Point defects in crystals that contain indium: distance to the site's neighbours, change in volume per atom and density of states near the Fermi level

For 7 point defects in crystals that contain indium, the table gives the distance to the site's neighbours, change in volume per atom and density of states near the Fermi level obtained from r2SCAN calculations in VASP 6.6.1.

```
crystal    crystal structure                      defect  mean distance to neighbours (Å)  change in volume (%)  DOS within 0.4 eV of the Fermi level (states/eV per atom)
In3AsPN                 P3m1                       25% O                             2.54                  2.93                                                      0.094
In                       hcp                    2.78% Cd                             3.32                 −0.77                                                      0.464
Li2InAg                F-43m  Cu-doped, cell of 32 atoms                             2.74                 −1.39                                                      0.323
In3As2N                 P3m1   C-doped, cell of 24 atoms                             2.30                 −0.23                                                      0.142
In3Ag12Au               Pmmm                    4.17% Cd                             2.96                  0.48                                                      0.275
Nb2InC              P6_3/mmc                      25% Cd                             3.12                 −0.09                                                      0.406
AgInTe2                 R-3m  Mg-doped, cell of 28 atoms                             2.99                 −0.71                                                      0.453
```

Of all entries, In with 2.78% Cd shows the largest distance to the site's neighbours and C-doped In3As2N the smallest, with 3.32 Å and 2.30 Å respectively. Where the distance to the site's neighbours is larger, the density of states near the Fermi level is usually higher too. Compare In3AsPN with 25% O and C-doped In3As2N. Although the distance to the site's neighbours of In3AsPN with 25% O is larger (2.54 Å against 2.30 Å), its density of states near the Fermi level (0.094 states/eV per atom) is lower than the 0.142 states/eV per atom of C-doped In3As2N.